# Computed band gaps in a set of crystals that contain strontium

Calculations with HSE06 in the unnamed plane-wave code gave the band gaps of 7 crystals that contain strontium, which are collected in the table. The crystal structures had been relaxed beforehand with a different method, PBEsol. Unlike the other columns, the mean atomic mass was not calculated but derived from the formula.

| crystal | structure | band gap (eV) | mean atomic mass (u) |
|---|---|---|---|
| SrCaRuO4 | I4mm | 0.000 | 41.8 |
| Sr2HfRuO6 | P4/mmm | 0.000 | 55.1 |
| SrHgF3 | R3c | 0.000 | 69.0 |
| Sr6SeCN2 | P4/mmm | 0.496 | 64.5 |
| SrTiAl2O6 | P4/mmm | 1.296 | 28.5 |
| Sr2ZrTiO6 | P4/mmm | 3.347 | 41.0 |
| SrCaO4 | I422 | 4.623 | 31.9 |

The mean atomic mass of SrCaRuO4 is 41.8 u and that of Sr2ZrTiO6 is 41.0 u, almost equal. Their band gap, however, differs clearly: 0.000 eV against 3.347 eV. In general, the band gap is smaller where the mean atomic mass is higher. An exception is found in Sr6SeCN2 and SrCaRuO4: the mean atomic mass of Sr6SeCN2 is higher (64.5 u against 41.8 u), but its band gap of 0.496 eV is larger than the 0.000 eV of SrCaRuO4.